The rows hold 16 crystals that contain selenium. Their band gaps are calculated values, obtained with MS2 in GPAW 26.7.0. The geometries come from an earlier relaxation with PBEsol. Mean atomic masses follow from the formulas. They are not results of the calculations.

| crystal | structure | band gap (eV) | mean atomic mass (u) |
|---|---|---|---|
| Ba2CuSe3 | P-6 | 0.00 | 95.9 |
| CrSe | NiAs type | 0.00 | 65.5 |
| Hg2SeS | Cm | 0.00 | 128.1 |
| GePb2Se3 | P-3m1 | 0.00 | 120.7 |
| NaLiAu2Se2 | P4mm | 0.00 | 97.0 |
| TeSe | P4/mmm | 0.00 | 103.3 |
| Al2GaAu3Se6 | Cm | 0.00 | 99.0 |
| Pb3TeSeS | P3m1 | 0.40 | 143.4 |
| Zn2HgSe3 | Imm2 | 0.70 | 94.7 |
| NaTaSe3 | R3c | 0.73 | 88.2 |
| TiPbSeO2 | P4mm | 1.02 | 73.2 |
| ZnCd3Se4 | P-43m | 1.07 | 89.8 |
| MgZnHgSe3 | Cm | 1.16 | 87.9 |
| Al2Se3 | R3 | 1.82 | 58.2 |
| Zn2SeS | P3m1 | 1.86 | 60.4 |
| Zn2SeS | Cm | 2.06 | 60.4 |

- Of the crystals, 5 contain zinc. Their mean band gap is 1.37 eV, against 0.36 eV for the others.
- Mean atomic mass and band gap run in opposite directions, as a rule. A higher mean atomic mass mostly comes with a smaller band gap.
- Exceptions exist. Take Zn2HgSe3: its mean atomic mass, 94.7 u, is higher than that of CrSe, 65.5 u. Yet its band gap, 0.70 eV, is larger than that of CrSe, 0.00 eV.